### Mean nearest-neighbour distance and surface energy computed for films that contain silicon

The mean nearest-neighbour distance and surface energy given here for 9 films that contain silicon are results of PET-MAD-S 1.6+D3(BJ) calculations carried out with UPET 0.3.1.

| crystal | crystal structure | film | mean nearest-neighbour distance (Å) | surface energy (J/m²) |
|---|---|---|---|---|
| Si3N4(0001) | P6_3/m | 4.4 Å | 1.6587 | 3.3 |
| Zn3Si2GeN6(10-10) | P31m | 4.7 Å | 1.7575 | 1.8 |
| MgSiO3(10-11) | R-3 | 7.8 Å | 1.7592 | 2.2 |
| TiSiC2(11-20) | R3m | 6.3 Å | 1.8654 | 2.4 |
| Mg2SiSnN4(100) | I-4 | 4.7 Å | 1.8923 | 1.9 |
| RuSi(001) | P2_13 | 9.4 Å | 2.4033 | 2.8 |
| Ru2SiGe(100) | P2_1 | 14.3 Å | 2.4227 | 2.4 |
| TiPtSi(001) | Pnma | 7.3 Å | 2.4597 | 2.8 |
| ScVSi2(100) | Pmn2_1 | 7.2 Å | 2.4633 | 2.1 |

No systematic connection between the mean nearest-neighbour distance and the surface energy can be made out from the values listed. The largest mean nearest-neighbour distance in the table is found for ScVSi2(100) (2.4633 Å), the smallest for Si3N4(0001) (1.6587 Å).